Table of shear modulus and lattice parameter a for crystals with the rock-salt structure

This entry gives shear modulus and lattice parameter a for 13 crystals with the rock-salt structure. The values come from PBE calculations in SIESTA.

| crystal | shear modulus (GPa) | a (Å) |
|---|---|---|
| BaTe | 17.6 | 7.063 |
| TiP | 81.9 | 5.000 |
| ScAs | 54.4 | 5.491 |
| BaSe | 21.7 | 6.682 |
| BaS | 25.5 | 6.443 |
| ScP | 63.8 | 5.315 |
| SrSe | 27.4 | 6.314 |
| GeS | 51.1 | 5.476 |
| SnTe | 29.8 | 6.429 |
| KH | 10.7 | 5.705 |
| ZrAs | 62.7 | 5.475 |
| LiH | 43.6 | 4.028 |
| CdO | 57.5 | 4.746 |

The highest shear modulus is that of TiP, at 81.9 GPa. The lowest shear modulus is that of KH, at 10.7 GPa. Lattice parameter a and shear modulus tend to move in opposite directions. Where the lattice parameter a is larger, the shear modulus is mostly lower. Compare ZrAs with LiH. ZrAs has the larger lattice parameter a (5.475 Å against 4.028 Å), but its shear modulus is higher (62.7 GPa against 43.6 GPa).